Calculations with r2SCAN+D3(BJ) in VASP provide the mean nearest-neighbour distance, band gap and formation energy of the 10 crystals that contain hydrogen gathered in the table below.

| crystal | structure | mean nearest-neighbour distance (Å) | band gap (eV) | formation energy (eV/atom) |
|---|---|---|---|---|
| H2O | Cmc2_1 | 0.996 | 6.163 | −1.08 |
| H2O | C222_1 | 1.065 | 5.712 | −1.03 |
| ScHO2 | Pnma | 1.442 | 5.226 | −2.88 |
| As3H5O10 | P-1 | 1.306 | 4.088 | −1.21 |
| SnH4N2F2 | C2/m | 1.310 | 3.807 | −1.12 |
| K2ZnSiH8 | P3m1 | 1.729 | 2.688 | −0.06 |
| MnH4S2Cl2 | C2/m | 1.709 | 2.541 | −0.66 |
| CuSnH12N2O6 | P-1 | 1.093 | 1.636 | −0.93 |
| ZnAu2SiH8 | P3m1 | 1.622 | 0.000 | 0.44 |
| Te2H3C4NO | P-1 | 1.368 | 0.000 | 0.00 |

The band gap broadly moves against the formation energy, so that crystals whose formation energy is higher tend to have a band gap that is smaller. A departure from this tendency is seen for H2O (Cmc2_1) and ScHO2. Of the two, H2O (Cmc2_1) has the higher formation energy, −1.08 eV/atom compared with −2.88 eV/atom, whereas its band gap, 6.163 eV, is larger than the 5.226 eV of ScHO2. Among the 3 crystals that contain nitrogen, the band gap is 1.814 eV on average, while the remaining crystals give a mean of 3.774 eV.